The following table gives band gaps for 8 crystals that contain oxygen. These are calculated values, obtained with VASP at the AM05+SOC level. Before these calculations, all structures had been relaxed using PBE. Unlike the other columns, the mean atomic mass is fixed by the formula and not calculated.

```
crystal           mean atomic mass (u)  band gap (eV)
TiO2 (Pa-3)                      26.62            1.3
GeO2 (Pa-3)                      34.88            0.8
MoO3 (ReO3 type)                 35.99            0.0
SnO2 (Pa-3)                      50.24            0.6
WO3 (ReO3 type)                  57.96            0.2
ReO3 (ReO3 type)                 58.55            0.0
OsO3 (ReO3 type)                 59.56            0.0
HfO2 (Pa-3)                      70.16            3.7
```

For this set of crystals, knowing the mean atomic mass gives little guide to the band gap.